Listed below are 13 crystals that contain sulfur with their minimum direct gaps, as calculated with B3LYP in VASP. Before these calculations, all structures had been relaxed using PBE+D3(BJ). The column of mean atomic masses was obtained from the formulas, not from the calculations.

<table>
<tr><th>crystal</th><th>minimum direct gap (eV)</th><th>mean atomic mass (u)</th></tr>
<tr><td>GeSnSe2S2 (Pm)</td><td>1.47</td><td>69</td></tr>
<tr><td>TiSn2S6 (P-3m1)</td><td>1.74</td><td>53</td></tr>
<tr><td>Hf3Se2S4 (P3m1)</td><td>2.52</td><td>91</td></tr>
<tr><td>PtSnSe2S2 (P3m1)</td><td>2.11</td><td>89</td></tr>
<tr><td>Sn4Se3S5 (P3m1)</td><td>1.77</td><td>73</td></tr>
<tr><td>Sn2SeS3 (P3m1)</td><td>2.20</td><td>69</td></tr>
<tr><td>Ga4Se3S (P3m1)</td><td>2.08</td><td>68</td></tr>
<tr><td>W2TeS3 (Imm2)</td><td>1.52</td><td>99</td></tr>
<tr><td>Sn3Se2S4 (P-3m1)</td><td>2.27</td><td>71</td></tr>
<tr><td>In4Se3S (P3m1)</td><td>1.48</td><td>91</td></tr>
<tr><td>ZrSeS (P-3m1)</td><td>1.77</td><td>67</td></tr>
<tr><td>Sb4Se3S3 (P2/m)</td><td>0.91</td><td>82</td></tr>
<tr><td>Zr2SeS3 (P3m1)</td><td>2.24</td><td>60</td></tr>
</table>

No crystal in the table exceeded Hf3Se2S4 in minimum direct gap, which came to 2.52 eV, and none fell below Sb4Se3S3, at 0.91 eV. No clear relation between the minimum direct gap and the mean atomic mass appeared in this table. GeSnSe2S2 and In4Se3S had nearly the same minimum direct gap, 1.47 eV and 1.48 eV, but clearly different values of mean atomic mass, 69 u and 91 u.